Below you will find 7 crystals of space group Fm-3m. Their band gap, density of states near the Fermi level and lattice parameter a were computed with PW91 in SIESTA.

| crystal | band gap (eV) | DOS within 0.2 eV of the Fermi level (states/eV per atom) | a (Å) |
|---|---|---|---|
| Cs2AuPtH6 | 0.00 | 0.153 | 8.709 |
| Cs2AuPtF6 | 0.00 | 0.190 | 9.063 |
| La2MnGa6 | 0.00 | 0.338 | 9.061 |
| Cs2CuF6 | 0.00 | 0.608 | 8.982 |
| Sr3In | 0.00 | 0.707 | 8.576 |
| ZrNbF6 | 0.00 | 1.064 | 8.359 |
| Cs2AuPtO6 | 0.00 | 1.249 | 8.542 |

Cs2AuPtF6 comes out on top in lattice parameter a, at 9.063 Å, while ZrNbF6 sits at the bottom with 8.359 Å. On the whole, a larger lattice parameter a goes with a lower density of states near the Fermi level in this table. Expect some exceptions. Not every pair follows this. For La2MnGa6 the lattice parameter a is 9.061 Å and the density of states near the Fermi level is 0.338 states/eV per atom. For Cs2AuPtH6 they are 8.709 Å and 0.153 states/eV per atom. So the larger lattice parameter a here comes with the higher density of states near the Fermi level.